I ran MACE-MPA-0 calculations in MACE 0.3.16 for 9 crystals of four elements, and the table gives their elastic constant C13, volume per atom, maximum zone-centre phonon frequency without LO shift and Debye temperature.

| crystal | structure | C13 (GPa) | volume per atom (Å³) | max. phonon at Γ, no LO shift (cm⁻¹) | elastic Debye temperature (K) |
|---|---|---|---|---|---|
| Cd3HgTe2S2 | P3m1 | 27.1 | 31.579 | 245.91 | 162.4 |
| Zn5CdTeS5 | P3m1 | 37.3 | 22.290 | 314.10 | 251.5 |
| CaTiSO2 | P4/mmm | 44.7 | 14.831 | 405.91 | 619.0 |
| HfWGeC | R3m | 102.6 | 14.560 | 482.41 | 303.2 |
| MnCdSn2O6 | R3 | 87.2 | 12.992 | 578.16 | 387.8 |
| TaNb2AlCo8 | R3m | 166.9 | 12.503 | 334.75 | 391.5 |
| Na2TaNbO6 | R-3 | 81.5 | 12.309 | 908.36 | 442.8 |
| Al2FeCo4Mo | R-3m | 150.2 | 12.080 | 314.97 | 416.8 |
| BaHfAl2O6 | P4/mmm | 106.6 | 10.844 | 841.72 | 532.2 |

The highest elastic constant C13 in the table belongs to TaNb2AlCo8 (166.9 GPa), the lowest to Cd3HgTe2S2 (27.1 GPa). Where the elastic constant C13 is higher, the volume per atom is mostly smaller. Against this trend, HfWGeC has a volume per atom of 14.560 Å³, which is larger than the 12.309 Å³ of Na2TaNbO6, although its elastic constant C13 of 102.6 GPa is higher than the 81.5 GPa of Na2TaNbO6. Another exception concerns TaNb2AlCo8 and BaHfAl2O6: TaNb2AlCo8 has the higher elastic constant C13 (166.9 GPa against 106.6 GPa), yet its volume per atom of 12.503 Å³ is larger than the 10.844 Å³ of BaHfAl2O6.